### Crystals that contain zinc: mean nearest-neighbour distance and shear modulus

This table contains calculated values of the mean nearest-neighbour distance and shear modulus for 16 crystals that contain zinc. The calculations were made with Stillinger-Weber in LAMMPS.

| crystal | structure | mean nearest-neighbour distance (Å) | shear modulus (GPa) |
|---|---|---|---|
| ZnCd3Hg4Te8 | Cm | 2.7580 | 17.2 |
| Zn2Cd2HgTe5 | Cm | 2.7005 | 19.4 |
| Zn3Cd2HgTe6 | P3m1 | 2.6928 | 19.4 |
| Zn5Cd2Te7 | R3m | 2.6586 | 20.6 |
| Zn4HgTe5 | Imm2 | 2.6559 | 19.0 |
| Zn3CdTe2SeS | P3m1 | 2.5237 | 30.6 |
| Zn7Hg2Te6S3 | Cm | 2.5229 | 25.9 |
| Zn3Cd5Se7S | R3m | 2.5164 | 31.2 |
| Zn2TeSe | Pm | 2.5097 | 31.6 |
| ZnCd2HgSe3S | Pm | 2.4980 | 29.5 |
| Zn3Hg5Se4S4 | Cm | 2.4858 | 25.6 |
| ZnHg3Se2S2 | Cm | 2.4755 | 23.6 |
| Zn7HgSe8 | Pm | 2.4597 | 27.4 |
| ZnCd3SeS3 | Pm | 2.4555 | 39.0 |
| Zn6Te2SeS3 | Pmm2 | 2.4387 | 31.1 |
| Zn7Se5S2 | R3m | 2.4090 | 29.9 |

The shear modulus mostly decreases as the mean nearest-neighbour distance increases. Zn3CdTe2SeS does not follow this tendency. Compared with ZnHg3Se2S2, it has the larger mean nearest-neighbour distance (2.5237 Å against 2.4755 Å), but the higher shear modulus (30.6 GPa against 23.6 GPa). The mean nearest-neighbour distance ranges from 2.4090 Å for Zn7Se5S2 to 2.7580 Å for ZnCd3Hg4Te8. A similar mean nearest-neighbour distance does not imply a similar shear modulus: Zn7HgSe8 and ZnCd3SeS3 have 2.4597 Å and 2.4555 Å but 27.4 GPa and 39.0 GPa.

It cannot be concluded from these calculations that all of the crystals can be made. Several exist only on paper.